# Exercise: density, minimum optical phonon frequency and maximum atomic spin moment across crystals of two elements

Using the unnamed code with PBEsol, density, minimum optical phonon frequency and maximum atomic spin moment were computed for 6 crystals of two elements, and these values make up the table below.

```
crystal             density (g/cm³)  min. optical phonon at Γ (cm⁻¹)  max. spin moment of an atom (μB)
Fe2Ir7 (P-31m)               19.995                               89                               2.2
Fe4Pt (I4/mmm)               11.455                              119                               2.7
ThNi5 (P6/mmm)               10.795                               65                               0.3
CoAg3 (Cu3Au type)           10.397                              115                               1.6
MnCo3 (P4/mmm)                8.751                              212                               2.8
TiCl2 (fluorite)              3.445                              193                               1.6
```

Reading down the column, Fe2Ir7 has the highest density, 19.995 g/cm³, and TiCl2 the lowest, 3.445 g/cm³. If the rows are compared pairwise, the one with the higher minimum optical phonon frequency usually has the lower density. Against the tendency, Fe2Ir7 combines a higher minimum optical phonon frequency than ThNi5 (89 cm⁻¹ against 65 cm⁻¹) with a density that is higher (19.995 g/cm³ against 10.795 g/cm³).